Here we summarize SCAN calculations in VASP of the density of states near the Fermi level and Fermi velocity for 8 crystals of space group R3m. We took the structures as relaxed with r2SCAN and did not relax them again. The mean atomic mass is included for reference and follows from the formula, not from any calculation.

| crystal | DOS within 0.2 eV of the Fermi level (states/eV per atom) | mean atomic mass (u) | mean Fermi velocity (×10⁵ m/s) |
|---|---|---|---|
| HfTaCN | 0.287 | 96.36 | 7.81 |
| SnTeS | 0.619 | 92.79 | 5.88 |
| CuSbSe2 | 0.458 | 85.81 | 4.13 |
| NbTeS | 1.068 | 84.19 | 1.84 |
| ZnCuIN | 0.738 | 67.46 | 3.00 |
| BSbN2 | 0.221 | 40.15 | 5.18 |
| HfTiSiC | 0.383 | 66.61 | 5.08 |
| CuSbTe2 | 0.407 | 110.13 | 4.08 |

Of all the crystals listed, NbTeS has the highest density of states near the Fermi level (1.068 states/eV per atom) and BSbN2 the lowest (0.221 states/eV per atom). As a rule, the Fermi velocity is lower where the density of states near the Fermi level is higher, with some exceptions. The trend does not hold for SnTeS and HfTiSiC. With 0.619 states/eV per atom against 0.383 states/eV per atom, SnTeS has the higher density of states near the Fermi level, and still its Fermi velocity, at 5.88 ×10⁵ m/s, is higher than that of HfTiSiC, at 5.08 ×10⁵ m/s. Averaged over the 3 crystals that contain tellurium, the density of states near the Fermi level is 0.698 states/eV per atom. For the rest of the table it is 0.417 states/eV per atom.